This table holds calculated longitudinal speed of sound, electronic permittivity and maximum zone-centre phonon frequency without LO shift for 7 crystals that contain zirconium. The method was PBEsol, run in the unnamed plane-wave code. The mean atomic mass was worked out from the formula. The calculations did not produce it.

```
crystal             longitudinal speed of sound (km/s)  electronic relative permittivity  mean atomic mass (u)  max. phonon at Γ, no LO shift (cm⁻¹)
Zr3Si3N8 (P-6)                                    6.31                              6.08                 33.57                                 949.9
ZrO2 (Pca2_1)                                     7.57                              5.52                 41.07                                 711.1
BaSrZr2O6 (Pmm2)                                  6.72                              4.76                 50.34                                 750.0
BaSrZr2O6 (Fm-3m)                                 7.09                              4.78                 50.34                                 823.8
Ba3Zr2TiO9 (P-3m1)                                6.96                              5.41                 52.42                                 781.8
BaZr2SnO6 (Pmm2)                                  6.00                              5.44                 53.45                                 697.1
ZrHfO4 (P2_1/m)                                   5.90                              3.15                 55.62                                 947.8
```

In electronic permittivity, Zr3Si3N8 leads the table with 6.08. ZrHfO4 comes last with 3.15. In most pairs of crystals, the one with the higher electronic permittivity has the lower mean atomic mass. Check BaZr2SnO6 and BaSrZr2O6 (Pmm2) for yourself. BaZr2SnO6 has the higher electronic permittivity (5.44, against 4.76 for BaSrZr2O6 (Pmm2)), yet its mean atomic mass (53.45 u) is higher than that of BaSrZr2O6 (Pmm2) (50.34 u). With 5.52 and 5.44, the electronic permittivity of ZrO2 and BaZr2SnO6 is nearly the same. The mean atomic mass of ZrO2 is 41.07 u, that of BaZr2SnO6 is 53.45 u.

These calculations do not tell whether each crystal can be made. Some of them are only hypothetical.